**Computed electron affinity, band gap and ionisation energy for films with (010) faces that contain oxygen**

This memo covers 8 films with (010) faces that contain oxygen. Their electron affinity, band gap and ionisation energy come from PW91 calculations run in SIESTA 5.4.2 and are given in the table that follows. Keep in mind that the geometries come from an earlier relaxation with PBEsol.

```
crystal         crystal structure    film  electron affinity (eV)  band gap (eV)  ionisation energy (eV)
RbKCu2O4(010)                Amm2   4.7 Å                   2.148            0.9                   3.000
MgZnO2(010)                  C2/m   7.5 Å                   3.500            0.9                   4.439
V2O5(010)                    Pmmn  11.6 Å                   5.210            1.2                   6.425
Li2NbSbO6(010)               Amm2  10.0 Å                   6.233            1.2                   7.479
TiSiN2O(010)                   Cc  11.6 Å                   3.229            1.8                   5.040
SiGeO4(010)                P2_1/c   8.7 Å                   5.555            2.8                   8.373
Si2N2O(010)                Cmc2_1   8.3 Å                   3.534            3.0                   6.570
Sc2TiSiO7(010)                 Cm   8.7 Å                   2.315            3.9                   6.192
```

The table shows a positive tendency between ionisation energy and electron affinity. A higher ionisation energy mostly comes with a larger electron affinity. When Sc2TiSiO7(010) and MgZnO2(010) are compared, the tendency is reversed: Sc2TiSiO7(010) has the higher ionisation energy, 6.192 eV against 4.439 eV, yet its electron affinity is smaller, 2.315 eV against 3.500 eV. Of the crystals listed, Li2NbSbO6(010) has the largest electron affinity (6.233 eV) and RbKCu2O4(010) has the smallest electron affinity (2.148 eV).